Here are 16 crystals that contain selenium. For each one the table gives the transverse speed of sound, bulk modulus and minimum optical phonon frequency. These are calculated values, from Stillinger-Weber runs in LAMMPS 22 Jul 2025.

```
crystal            transverse speed of sound (km/s)  bulk modulus (GPa)  min. optical phonon at Γ (cm⁻¹)
Zn3CdSeS3 (Cm)                                  2.8               79.44                               94
Zn3TeSe2 (I-4m2)                                2.4               74.05                               86
Cd2SeS (R3m)                                    2.6               57.22                               85
ZnCd5SeS5 (Cm)                                  2.8               63.06                               83
Zn2TeSe (Pmn2_1)                                2.4               76.29                               76
Zn4Te2SeS (Pmm2)                                2.5               81.11                               70
Cd5TeSe4 (Imm2)                                 2.2               50.78                               56
Zn5Te3Se2 (I-4m2)                               2.3               70.17                               52
Hg3SeS2 (R3)                                    1.7               62.31                               51
Cd5TeSe4 (I-4m2)                                2.2               50.35                               49
Cd4HgSe5 (I-4m2)                                2.1               53.14                               47
Zn5Te2SeS2 (R3m)                                2.7               95.53                               43
Hg4Te2SeS (Pmm2)                                1.4               48.63                               41
Hg5TeSe4 (Imm2)                                 1.5               49.22                               36
Zn5Cd2Se7 (R3m)                                 2.3               62.37                               29
Hg4Te3Se (P3m1)                                 1.4               44.37                               26
```

Zn3CdSeS3 has the highest minimum optical phonon frequency in the table, at 94 cm⁻¹. Hg4Te3Se has the lowest minimum optical phonon frequency, at 26 cm⁻¹. Compare the transverse speed of sound with the minimum optical phonon frequency. In most cases the crystal whose transverse speed of sound is higher also has the higher minimum optical phonon frequency. Compare Zn5Te2SeS2 and Cd5TeSe4 (Imm2). Zn5Te2SeS2 has the higher transverse speed of sound, 2.7 km/s against 2.2 km/s. But its minimum optical phonon frequency, 43 cm⁻¹, is lower than the 56 cm⁻¹ of Cd5TeSe4 (Imm2). Zn5Cd2Se7 and Hg3SeS2 also break the pattern. Zn5Cd2Se7 has the higher transverse speed of sound, at 2.3 km/s against 1.7 km/s. Yet its minimum optical phonon frequency is lower: 29 cm⁻¹ against 51 cm⁻¹. 5 crystals in the table contain mercury. Their mean minimum optical phonon frequency is 40 cm⁻¹. The rest average 66 cm⁻¹.